The table lists the distance to the site's neighbours, maximum atomic spin moment and density of states near the Fermi level of 8 point defects in crystals that contain copper, all calculated with PBEsol in VASP.

| crystal | crystal structure | defect | mean distance to neighbours (Å) | max. spin moment of an atom (μB) | DOS within 0.4 eV of the Fermi level (states/eV per atom) |
|---|---|---|---|---|---|
| CoNiCu2 | I-4m2 | 20% Fe | 2.494 | 2.759 | 1.0 |
| Ta4Co6CuRh | Cm | 16.7% Fe | 2.577 | 1.507 | 1.2 |
| Al2CoCu | P4/mmm | 6.25% Mn | 2.659 | 3.082 | 0.4 |
| Co3Cu3Pt2 | P-4m2 | 12.5% Ag | 2.582 | 1.751 | 1.0 |
| AlCu | R-3m | Mn-doped, cell of 32 atoms | 2.666 | 2.586 | 0.4 |
| Co2Cu | P-3m1 | 12.5% Fe | 2.506 | 2.242 | 0.9 |
| MgCuSi | P-62m | 11.1% Mn | 2.888 | 2.483 | 0.4 |
| Ti3AlCu6 | Amm2 | 8.33% Co | 2.761 | 0.002 | 0.7 |

At 2.888 Å, the distance to the site's neighbours of MgCuSi with 11.1% Mn is the largest in the set. That of CoNiCu2 with 20% Fe, 2.494 Å, is the smallest. Taken over the whole table, a smaller distance to the site's neighbours is mostly found together with a higher density of states near the Fermi level. An exception is Ti3AlCu6 with 8.33% Co against Al2CoCu with 6.25% Mn: Ti3AlCu6 with 8.33% Co has the higher density of states near the Fermi level of the two (0.7 states/eV per atom against 0.4 states/eV per atom), yet its distance to the site's neighbours of 2.761 Å is larger than that of Al2CoCu with 6.25% Mn (2.659 Å). On average, the distance to the site's neighbours is 2.564 Å for the 5 crystals that contain cobalt and 2.772 Å for the rest.